The table lists 15 crystals of space group I-42m together with their band gaps, as calculated with r2SCAN in VASP. The crystal structures were relaxed beforehand with PBEsol. The mean atomic mass needs no calculation, since the formula fixes it. As a caveat, this kind of calculation does not show which of these crystals can be made, and some exist only on paper.

```
crystal     band gap (eV)  mean atomic mass (u)
SrCaTi2O6             2.6                    32
LaGa2FeO6             1.0                    43
SrEuTi2O6             0.0                    43
Zr3GeO8               4.6                    40
Cu3AsSe4              0.0                    73
Tl2HgSiTe4            0.5                   143
CdCu2PbTe4            0.0                   120
CdCu2SiTe4            0.7                    97
LaYFe2O6              0.0                    44
SrTi2PbO6             2.2                    49
Cu2ZnSnSe4            0.0                    78
ScZr2CuO6             1.1                    39
CaLi2PbO4             2.1                    41
LaYSc2O6              3.8                    41
NaLaTi2O6             2.5                    35
```

Where the band gap is larger, the mean atomic mass is usually lower. A case that breaks the pattern is CdCu2SiTe4 next to SrEuTi2O6. Its band gap is larger, 0.7 eV compared with 0.0 eV, and still its mean atomic mass is higher, 97 u compared with 43 u. A further exception is Tl2HgSiTe4 compared with Cu3AsSe4. Although the band gap of Tl2HgSiTe4 is larger (0.5 eV versus 0.0 eV), its mean atomic mass is higher (143 u versus 73 u). Averaged over the 10 crystals that contain oxygen, the band gap is 2.0 eV. The other crystals average 0.2 eV.